Calculated volume per atom and density (method SevenNet-0, code SevenNet 0.13.0) are tabulated for 13 crystals that contain lanthanum. No calculation is involved in the mean atomic mass. It is fixed by the formula.

```
crystal     structure  mean atomic mass (u)  volume per atom (Å³)  density (g/cm³)
LaLuAl2O6       P-3m1                    46                 12.52             6.15
La2NiSnO6      P4/mmm                    55                 13.09             6.99
La3YO6             Pm                    60                 15.97             6.26
Sr2LaTaO6      P4/mmm                    59                 16.20             6.06
LaScHf2O7          C2                    59                 16.22             6.08
Ba2LaTaO6         R-3                    69                 16.60             6.91
LaFe2Ge2       I4/mmm                    79                 17.72             7.42
La2Al6AuPt         Cm                    83                 20.81             6.64
La4TeSeO4        P2/m                    83                 21.96             6.25
LaCeCu2Sn2      P-6m2                   107                 24.11             7.39
LaPbO          P4/nmm                   121                 25.28             7.93
La2P           I4/mmm                   103                 27.63             6.19
LaBr3          P6_3/m                    95                 32.29             4.87
```

The mean atomic mass follows the volume per atom in most cases: a larger volume per atom, a higher mean atomic mass. Compare LaBr3 and LaCeCu2Sn2: volume per atom 32.29 Å³ and 24.11 Å³, mean atomic mass 95 u and 107 u. Despite the larger volume per atom, LaBr3 has the lower mean atomic mass. Crystals that contain oxygen, 8 in total, average 17.23 Å³ in volume per atom. The remaining crystals average 24.51 Å³.